# Computed distance to the site's neighbours and change in volume per atom of point defects in crystals that contain arsenic

The table lists distance to the site's neighbours and change in volume per atom for 11 point defects in crystals that contain arsenic, calculated at the r2SCAN level with the unnamed plane-wave code.

```json
[
  {"crystal": "InAs", "crystal structure": "zinc blende", "defect": "3.7% B", "mean distance to neighbours (Å)": 2.2054, "change in volume (%)": -2.309},
  {"crystal": "Ga3SbAs2", "crystal structure": "P3m1", "defect": "25% C", "mean distance to neighbours (Å)": 2.2178, "change in volume (%)": -8.455},
  {"crystal": "Ga3In2As5", "crystal structure": "R3m", "defect": "6.67% Si", "mean distance to neighbours (Å)": 2.4889, "change in volume (%)": -0.398},
  {"crystal": "Ag3AsS4", "crystal structure": "Pmn2_1", "defect": "25% Bi", "mean distance to neighbours (Å)": 2.4972, "change in volume (%)": 2.654},
  {"crystal": "Ga7Sb4As3", "crystal structure": "Cm", "defect": "3.57% Ge", "mean distance to neighbours (Å)": 2.5815, "change in volume (%)": 0.622},
  {"crystal": "Al6As", "crystal structure": "R-3m", "defect": "2.08% Ge", "mean distance to neighbours (Å)": 2.5989, "change in volume (%)": -0.102},
  {"crystal": "Ga3Sb2As", "crystal structure": "I-4m2", "defect": "11.1% Se", "mean distance to neighbours (Å)": 2.6340, "change in volume (%)": 0.809},
  {"crystal": "AlIn5As2P4", "crystal structure": "Cm", "defect": "Pb-doped, cell of 36 atoms", "mean distance to neighbours (Å)": 2.7338, "change in volume (%)": 1.266},
  {"crystal": "Ga2In2AsP3", "crystal structure": "Cmm2", "defect": "Te-doped, cell of 32 atoms", "mean distance to neighbours (Å)": 2.7716, "change in volume (%)": 2.410},
  {"crystal": "AlInAs2", "crystal structure": "I-42d", "defect": "10% Pb", "mean distance to neighbours (Å)": 2.7875, "change in volume (%)": 1.197},
  {"crystal": "ThSc3As4", "crystal structure": "Pm-3m", "defect": "6.25% Sn", "mean distance to neighbours (Å)": 2.9359, "change in volume (%)": 1.233}
]
```

As a rule, though not strictly, distances to the site's neighbours and changes in volume per atom rise together in this table. Compare AlInAs2 with 10% Pb with Ag3AsS4 with 25% Bi: the distance to the site's neighbours is 2.7875 Å against 2.4972 Å, while the change in volume per atom is 1.197 % against 2.654 %, so the change in volume per atom of AlInAs2 with 10% Pb is smaller despite its larger distance to the site's neighbours. Another counterexample comes from ThSc3As4 with 6.25% Sn, whose distance to the site's neighbours (2.9359 Å) is larger than that of Te-doped Ga2In2AsP3 (2.7716 Å). Its change in volume per atom, however, is smaller, at 1.233 % versus 2.410 % for Te-doped Ga2In2AsP3. With distances to the site's neighbours of 2.2054 Å and 2.2178 Å, InAs with 3.7% B and Ga3SbAs2 with 25% C are almost alike in distance to the site's neighbours, yet their changes in volume per atom differ clearly: -2.309 % against -8.455 %. The distances to the site's neighbours span 2.2054 Å (InAs with 3.7% B) to 2.9359 Å (ThSc3As4 with 6.25% Sn).